Crystals that contain nickel and their net spin moments per atom

The table lists the net spin moments per atom of 13 crystals that contain nickel, calculated with r2SCAN in the unnamed code. The crystal structures had been relaxed beforehand with a different method, PBE. The column for mean atomic mass is derived from the formula, not from the calculations.

| crystal | net moment per atom (μB) | mean atomic mass (u) |
|---|---|---|
| AlNi3 (P-3m1) | 0.00 | 50.8 |
| Sr2NiTeO6 (P4/mbm) | 0.12 | 45.8 |
| NiCu2Te3 (P-6m2) | 0.13 | 94.8 |
| NiSb2O4 (P4_2/mbc) | 0.29 | 52.3 |
| Ni2Pd2Pt3 (R3m) | 0.39 | 130.8 |
| HfNiO3 (R-3) | 0.40 | 57.0 |
| Fe3Ni5B4 (Pm) | 0.70 | 42.0 |
| CoNiCuRh (C2) | 0.94 | 71.0 |
| CrNiAs (P-62m) | 1.05 | 61.9 |
| Fe5Ni3B4 (Pm) | 1.07 | 41.5 |
| Mn3Ni3AsP2 (P-62m) | 1.18 | 53.1 |
| Fe3CoNi8 (P2/m) | 1.40 | 58.0 |
| Fe11Ni (P-6m2) | 2.53 | 56.1 |

Across the table, the net spin moment per atom spans from 0.00 μB for AlNi3 up to 2.53 μB for Fe11Ni. The mean atomic mass does not follow the net spin moment per atom in any clear way here. A mean net spin moment per atom of 1.42 μB is found for the 4 crystals that contain iron, while the other crystals average 0.50 μB.